# Point defects in crystals that contain antimony: change in volume per atom and distance to the site's neighbours

For 9 point defects in crystals that contain antimony we calculated the change in volume per atom and distance to the site's neighbours with PBEsol in VASP, and the results are gathered in the table below.

| crystal | crystal structure | defect | change in volume (%) | mean distance to neighbours (Å) |
|---|---|---|---|---|
| LiZnSb | P6_3mc | 25% S | -5.0 | 2.7994 |
| MnAuSb | half-Heusler | 25% Co | -2.0 | 2.7197 |
| RuSb2 | Pnnm | Fe-doped, cell of 24 atoms | -0.9 | 2.5778 |
| GeSnSb2Te3Se2 | Cm | 12.5% Pb | 0.0 | 3.0476 |
| Ag3Sb | Pmm2 | 16.7% Zn, −0.5% biaxial strain in the (001) plane | 0.3 | 2.9839 |
| GaSb | wurtzite | 12.5% Ge | 1.1 | 2.7115 |
| Al2SbAs | P-4m2 | 25% Hg | 2.6 | 2.7342 |
| Al2SbP | Pmm2 | Pb-doped, cell of 24 atoms | 3.1 | 2.7628 |
| AlSb | zinc blende | 25% Pb | 8.3 | 2.9379 |

Of all the crystals in the table, GeSnSb2Te3Se2 with 12.5% Pb has the largest distance to the site's neighbours at 3.0476 Å, while Fe-doped RuSb2 has the smallest at 2.5778 Å. We could not find any clear connection between the distance to the site's neighbours and the change in volume per atom in these crystals.